**Summary of maximum atomic orbital moment, maximum atomic spin moment and maximum gap near the Fermi level for point defects in crystals that contain oxygen**

This memo reports the maximum atomic orbital moment, maximum atomic spin moment and maximum gap near the Fermi level of 8 point defects in crystals that contain oxygen. All values were calculated with r2SCAN+SOC using VASP. The geometries were taken from an earlier relaxation with r2SCAN.

```
crystal  crystal structure                      defect  max. orbital moment of an atom (μB)  max. spin moment of an atom (μB)  max. gap near the Fermi level (eV)
RhBO3                 R-3c  Pt-doped, cell of 40 atoms                                0.085                               0.5                                 1.1
Mg2SiO4             Cmc2_1   B-doped, cell of 42 atoms                                0.002                               0.5                                 4.1
SiO2                 I-42d                      25% Li                                0.003                               0.6                                 4.1
LiNbO3                 R3c  Ca-doped, cell of 40 atoms                                0.002                               0.7                                 2.3
ScTaO4                P2/c  Mo-doped, cell of 24 atoms                                0.050                               0.8                                 2.5
LaAlO3                R-3c                      25% Ni                                0.038                               1.0                                 1.4
BeO               wurtzite                     6.25% P                                0.000                               0.4                                 4.3
Ta2O5                 Cmmm                      25% Mo                                0.071                               0.8                                 1.2
```

A tendency is apparent: where the maximum gap near the Fermi level is larger, the maximum atomic orbital moment is usually smaller. One exception is SiO2 with 25% Li, compared with Ca-doped LiNbO3. Although the maximum gap near the Fermi level of SiO2 with 25% Li is larger (4.1 eV against 2.3 eV), its maximum atomic orbital moment (0.003 μB) is larger than that of Ca-doped LiNbO3 (0.002 μB). The maximum atomic orbital moment ranges from 0.000 μB for BeO with 6.25% P to 0.085 μB for Pt-doped RhBO3.